Computed density of states near the Fermi level and lattice parameter a of crystals of space group P6/mmm that contain lanthanum

The table lists density of states near the Fermi level and lattice parameter a for 8 crystals of space group P6/mmm that contain lanthanum. All values were calculated with LDA in GPAW.

\begin{tabular}{lrr}
\hline
crystal & DOS within 0.2 eV of the Fermi level (states/eV per atom) & a (Å) \\
\hline
LaRu3Si2 & 0.91 & 5.584 \\
RbLi4La & 0.87 & 5.160 \\
LaPd5 & 0.80 & 5.260 \\
LaGe2 & 0.70 & 4.363 \\
LaCu2 & 0.59 & 4.226 \\
SrLaGe4 & 0.49 & 4.370 \\
LaZn5 & 0.40 & 5.294 \\
LaIr3Si2 & 0.25 & 5.550 \\
\hline
\end{tabular}

The largest lattice parameter a in the table belongs to LaRu3Si2, at 5.584 Å, and the smallest to LaCu2, at 4.226 Å. Sorting the table by lattice parameter a leaves the density of states near the Fermi level without any clear pattern. LaRu3Si2 and LaIr3Si2 match closely in lattice parameter a (5.584 Å, 5.550 Å) and still differ clearly in density of states near the Fermi level (0.91 states/eV per atom, 0.25 states/eV per atom).